**Calculated band gap, volume per atom and effective hole mass of crystals of three elements**

We calculate band gap, volume per atom and effective hole mass for 12 crystals of three elements with r2SCAN+rVV10, using VASP 6.6.1, and list them below. The mean atomic mass is not a calculated result. It follows from the formula.

| crystal | band gap (eV) | mean atomic mass (u) | volume per atom (Å³) | hole mass (mₑ) |
|---|---|---|---|---|
| CrSb2F12 (P-1) | 0.531 | 34.9 | 13.0 | 2.56 |
| Mo4Te5Se3 (Cm) | 0.692 | 104.9 | 23.9 | 1.53 |
| W3MoSe8 (P-6m2) | 1.041 | 106.6 | 20.8 | 0.90 |
| B3PN2 (R32) | 1.988 | 15.2 | 12.5 | 0.86 |
| Y2Ge2Te5 (P-3m1) | 1.014 | 106.8 | 31.0 | 0.59 |
| TiPtS4 (P2/m) | 0.688 | 61.9 | 19.3 | 0.57 |
| PdPt3S4 (Fmmm) | 0.372 | 102.5 | 18.5 | 0.45 |
| GeSn3Se4 (Cmc2_1) | 0.964 | 93.1 | 26.4 | 0.43 |
| SrPbO2 (Pmc2_1) | 1.677 | 81.7 | 17.5 | 0.39 |
| Al6AsN5 (R32) | 1.038 | 25.6 | 14.2 | 0.36 |
| Hf5Se7S3 (P3m1) | 0.711 | 102.8 | 24.3 | 0.29 |
| GaIn2N3 (Cmcm) | 0.515 | 56.9 | 13.5 | 0.21 |

In this set, effective hole masses do not follow mean atomic masses in any clear way. At the top in effective hole mass stands CrSb2F12 with 2.56 mₑ, at the bottom GaIn2N3 with 0.21 mₑ.